For 9 crystals of space group P-3m1 that contain oxygen, the table gives the formation energy, band gap and volume per atom as calculated with r2SCAN+D3(BJ) in VASP 6.6.1. The mean atomic mass is not computed but derived from the chemical formula.

| crystal | formation energy (eV/atom) | mean atomic mass (u) | band gap (eV) | volume per atom (Å³) |
|---|---|---|---|---|
| Mg2In2Te2O3 | −1.454 | 64.61 | 0.0 | 18.167 |
| MoO2 | −1.710 | 42.65 | 0.0 | 11.521 |
| Ga2CdSnO6 | −1.759 | 46.66 | 0.0 | 12.065 |
| In2CdSnO6 | −1.592 | 55.68 | 0.0 | 13.332 |
| Al2CdSnO6 | −2.300 | 38.11 | 0.0 | 11.523 |
| Nd2TeO2 | −3.160 | 89.62 | 0.2 | 20.735 |
| TiP2O6F2 | −2.846 | 22.16 | 2.8 | 12.445 |
| TiAs2O6F2 | −2.059 | 30.15 | 2.9 | 13.693 |
| MgH2O2 | −1.933 | 11.66 | 5.4 | 7.701 |

Nd2TeO2 has the largest volume per atom in the table (20.735 Å³), and MgH2O2 has the smallest volume per atom (7.701 Å³). A larger volume per atom mostly goes with a higher mean atomic mass. Compared with MoO2, TiP2O6F2 has the larger volume per atom (12.445 Å³ against 11.521 Å³), yet its mean atomic mass is lower, at 22.16 u against 42.65 u. The volume per atom grows at each step along Al2CdSnO6 11.523 Å³, Ga2CdSnO6 12.065 Å³, In2CdSnO6 13.332 Å³, in which one element moves down its group.